Mean nearest-neighbour distance, shear modulus, density and elastic constant C13 of crystals that contain gallium

The table lists 12 crystals that contain gallium with their mean nearest-neighbour distance, shear modulus, density and elastic constant C13. We calculate all values with r2SCAN in VASP.

\begin{tabular}{lrrrrr}
\hline
crystal & structure & mean nearest-neighbour distance (Å) & shear modulus (GPa) & density (g/cm³) & C13 (GPa) \\
\hline
YGa2 & P6/mmm & 2.665 & 63.5 & 6.1 & 34.4 \\
SrGa2P2 & P6\_3/mmc & 2.570 & 53.5 & 4.3 & 32.6 \\
GaAgHg2Se4 & I-42m & 2.518 & 15.7 & 6.8 & 47.4 \\
GaIn2SbP2 & P3m1 & 2.506 & 34.6 & 5.0 & 32.2 \\
GaInAs2 & R3m & 2.503 & 35.2 & 5.4 & 33.2 \\
Ga2TeSe2 & I4\_1md & 2.454 & 18.4 & 4.8 & 11.7 \\
Ga3SbP2 & P3m1 & 2.401 & 46.6 & 4.7 & 33.3 \\
Al2GaInP4 & P-4m2 & 2.393 & 47.8 & 3.5 & 61.7 \\
GaB2As3 & P3m1 & 2.129 & 84.7 & 5.3 & 40.6 \\
AlGa2N3 & P-3m1 & 2.071 & 179.2 & 6.4 & 81.0 \\
Ga2InN3 & P3m1 & 1.972 & 82.3 & 6.4 & 89.8 \\
Sc3GaH12 & R-3m & 1.852 & 15.1 & 1.4 & 8.3 \\
\hline
\end{tabular}

The elastic constant C13 and the shear modulus tend to rise together. A higher elastic constant C13 usually goes with a higher shear modulus. An exception is GaAgHg2Se4 against SrGa2P2: GaAgHg2Se4 has the higher elastic constant C13 of the two (47.4 GPa against 32.6 GPa), yet its shear modulus of 15.7 GPa is lower than that of SrGa2P2 (53.5 GPa).